# Band gap and effective hole mass of crystals of four elements

The table below lists band gap and effective hole mass for 9 crystals of four elements, calculated with PBEsol+U in VASP. Before these calculations, all crystal structures were relaxed with PBEsol. Mean atomic mass comes from the formula alone, not from the calculations.

```
crystal             band gap (eV)  mean atomic mass (u)  hole mass (mₑ)
CdCo2SnO6 (R3)               1.52                    44            2.42
K2LiVS4 (Fddd)               1.78                    33            1.95
ScFeBi2O6 (R3)               2.15                    61            1.61
TiMn2MoO7 (Cm)               1.22                    33            1.38
TiSnPb2O6 (R3m)              2.69                    68            0.75
ZrTiPb2O6 (Amm2)             2.18                    65            0.55
ZrTiPb2O6 (P4/mmm)           2.22                    65            0.44
TiMnPb2O6 (Fm-3m)            0.63                    61            0.41
AlCuSn2P4 (I-4)              0.85                    56            0.17
```

The band gap of TiSnPb2O6 is the largest in the set (2.69 eV), and that of TiMnPb2O6 is the smallest (0.63 eV). In most cases, the crystal with the larger band gap also has the higher mean atomic mass. The tendency breaks for K2LiVS4 and TiMnPb2O6. Although the band gap of K2LiVS4 (1.78 eV) is larger than that of TiMnPb2O6 (0.63 eV), the mean atomic mass of K2LiVS4 (33 u) is lower than that of TiMnPb2O6 (61 u).